### Computed density and volume per atom across crystals of four elements

The following values of density and volume per atom were calculated for 15 crystals of four elements with PBE, using GPAW 26.7.0. PBE tends to overestimate volumes slightly. The densities are accordingly expected to be slightly too low.

| crystal | density (g/cm³) | volume per atom (Å³) |
|---|---|---|
| Mn2NiSnO6 (R3) | 5.9 | 10.876 |
| Mg2HfGeO6 (R3) | 6.0 | 10.915 |
| ZrTaAlC3 (C2/c) | 8.1 | 11.444 |
| Y2AlInO6 (R3) | 5.5 | 12.612 |
| BaSr2Sn3O9 (P-3m1) | 6.4 | 14.047 |
| CaZr2PbO6 (P4/mmm) | 6.1 | 14.304 |
| ScCuSO (Pmm2) | 4.3 | 15.013 |
| La2LuInO6 (R3) | 7.0 | 15.661 |
| Al3Ga2BAs6 (P3m1) | 4.2 | 22.172 |
| LuYBiP (R3m) | 8.1 | 25.975 |
| Si2Ge4SnPb (I-4) | 5.3 | 26.180 |
| MgPbTeSe (R3m) | 6.5 | 28.072 |
| ScAl2BSb4 (P3m1) | 4.4 | 28.239 |
| Zn2HgTe2Se (I-4m2) | 6.2 | 29.539 |
| Rb2Au2I3Cl3 (Fmm2) | 4.6 | 37.758 |

Sorting by the density does not bring the volume per atom into any recognizable order. Density is the ratio of mean atomic mass to volume per atom. If these are given in u and Å³, the factor 1.6605 converts the ratio to g/cm³. CaZr2PbO6 and Zn2HgTe2Se match closely in density (6.1 g/cm³, 6.2 g/cm³) but not in volume per atom (14.304 Å³, 29.539 Å³).